Using the unnamed code with HISS, I obtained the maximum zone-centre phonon frequency without LO shift, Fermi velocity and minimum optical phonon frequency of 6 crystals with the antifluorite structure, listed in the table below.

```
crystal,"max. phonon at Γ, no LO shift (cm⁻¹)",mean Fermi velocity (×10⁵ m/s),min. optical phonon at Γ (cm⁻¹)
In2Ag,128,15.21,99.9
In2Au,122,14.21,115.1
In2Pd,153,14.24,128.8
Zn2Si,237,10.53,141.2
In2Rh,168,11.33,146.2
Al2Co,341,8.11,273.0
```

- Looking at the Fermi velocities and minimum optical phonon frequencies together, a higher Fermi velocity is mostly accompanied by a lower minimum optical phonon frequency.
- This does not hold for In2Pd and In2Au. Although the Fermi velocity of In2Pd is higher (14.24 ×10⁵ m/s compared with 14.21 ×10⁵ m/s), its minimum optical phonon frequency of 128.8 cm⁻¹ is higher than the 115.1 cm⁻¹ of In2Au.
- I obtain the highest minimum optical phonon frequency for Al2Co, with 273.0 cm⁻¹, and the lowest for In2Ag, with 99.9 cm⁻¹.